For 13 crystals that contain titanium, the longitudinal speed of sound and volume per atom given here were computed with MACE-MPA-0, using MACE.

| crystal | structure | longitudinal speed of sound (km/s) | volume per atom (Å³) |
|---|---|---|---|
| Ti2NbCN2 | Imm2 | 8.883 | 10.065 |
| TiNbCN | P4mm | 8.648 | 10.557 |
| LuTiB4 | Immm | 8.575 | 9.889 |
| Ti2NbN3 | Cmmm | 8.331 | 10.018 |
| Ba2TiSiO6 | Fm-3m | 7.468 | 12.060 |
| ZrHfTi2N4 | Cm | 7.226 | 10.888 |
| ScTiFe2O6 | R3 | 7.031 | 11.269 |
| Ti4Ni2PdPtSi4 | Pm | 6.274 | 14.120 |
| Hf3TiN4 | Pm-3m | 6.258 | 11.239 |
| TiTaSi2 | Pmc2_1 | 6.070 | 14.982 |
| TiNbAl3Co3 | R-3m | 6.067 | 13.612 |
| Ti2SiC | Pmm2 | 5.979 | 13.381 |
| Mg7Ti | Fm-3m | 5.654 | 21.925 |

At 8.883 km/s, the longitudinal speed of sound of Ti2NbCN2 is the highest listed, whereas that of Mg7Ti, at 5.654 km/s, is the lowest. On the whole, the volume per atom runs against the longitudinal speed of sound. Where the longitudinal speed of sound is higher, the volume per atom is usually smaller. Compare Ti2NbCN2 with LuTiB4. The former has the higher longitudinal speed of sound, 8.883 km/s against 8.575 km/s, but its volume per atom is larger, 10.065 Å³ against 9.889 Å³. Separating out the 4 crystals that contain niobium gives a mean longitudinal speed of sound of 7.982 km/s for that group and 6.726 km/s for the remainder. Whether every one of these crystals can be synthesised is not something these calculations reveal, and some are known only as hypothetical structures.